Computed mean nearest-neighbour distance and surface energy for films with (11-20) faces

I calculated the mean nearest-neighbour distance and surface energy of 12 films with (11-20) faces with CHGNet 0.3.0, running the chgnet package, and set out the values in the table below.

```
crystal            crystal structure    film  mean nearest-neighbour distance (Å)  surface energy (J/m²)
GaInP2(11-20)                    R3m   8.0 Å                                2.387                  0.246
Zn2BeTeSe2(11-20)               P3m1   6.0 Å                                2.326                  0.265
CaCd2As2(11-20)                P-3m1   8.9 Å                                2.761                  0.286
Zn2SeS(11-20)                    R3m   7.8 Å                                2.342                  0.291
GaAlP2(11-20)                   P3m1   7.7 Å                                2.351                  0.442
AlBN2(11-20)                    P3m1   4.3 Å                                1.569                  0.679
PbSb2O6(11-20)                 P-31m   8.1 Å                                2.022                  0.760
NaTaO3(11-20)                    R3c   8.2 Å                                2.017                  0.974
MgSnO3(11-20)                    R-3  10.7 Å                                2.035                  1.166
Sc2SeC(11-20)                   R-3m   5.3 Å                                2.369                  1.171
LuYO3(11-20)                    P3m1   5.4 Å                                2.132                  1.343
FeCu(11-20)                     R-3m   7.4 Å                                2.464                  1.439
```

The largest mean nearest-neighbour distance in the table belongs to CaCd2As2(11-20) and the smallest to AlBN2(11-20). I can see no clear relation between mean nearest-neighbour distance and surface energy in this table. With a mean nearest-neighbour distance of 2.351 Å, GaAlP2(11-20) is very close to Sc2SeC(11-20) at 2.369 Å. The surface energy, on the other hand, is 0.442 J/m² for GaAlP2(11-20) and 1.171 J/m² for Sc2SeC(11-20).